## Calculated formation energy and mean nearest-neighbour distance of crystals that contain tantalum

Listed below are 15 crystals that contain tantalum with their formation energy and mean nearest-neighbour distance. These are calculated values, obtained with PBEsol in VASP 6.6.1.

| crystal | formation energy (eV/atom) | mean nearest-neighbour distance (Å) |
|---|---|---|
| Ca2TaInO6 (I4/m) | -2.7370 | 2.082 |
| Sr2TaBiO6 (R-3) | -2.6344 | 2.125 |
| TaNb2V3N6 (Amm2) | -1.2873 | 2.092 |
| Ta2Nb2V3N7 (C2/m) | -1.1715 | 2.048 |
| TiTa3C2 (C2/m) | -0.6599 | 2.161 |
| Ta5CrC6 (C2/m) | -0.5068 | 2.176 |
| Ta3Si2Ge4 (C2) | -0.3837 | 2.611 |
| TaSiGe (P4mm) | -0.3748 | 2.705 |
| TaNiSiGe (Pm) | -0.3182 | 2.425 |
| TaAl2Ni (I-4m2) | -0.2138 | 2.670 |
| TaMnFe4 (P-6m2) | -0.0892 | 2.436 |
| TaSi2 (P6/mmm) | -0.0796 | 2.556 |
| TaRu9W2 (P-3m1) | -0.0766 | 2.689 |
| TaNbAs2 (Pm) | -0.0451 | 2.514 |
| Zr2TaGe2C (P3m1) | 0.1271 | 2.357 |

- The mean nearest-neighbour distance is largest for TaSiGe and smallest for Ta2Nb2V3N7, at 2.705 Å and 2.048 Å.
- The formation energy and the mean nearest-neighbour distance tend to rise together: crystals with a higher formation energy mostly show a larger mean nearest-neighbour distance.
- An exception can be seen in Zr2TaGe2C, whose formation energy (0.1271 eV/atom) is higher than that of TaSiGe (-0.3748 eV/atom), while its mean nearest-neighbour distance (2.357 Å) is smaller than that of TaSiGe (2.705 Å).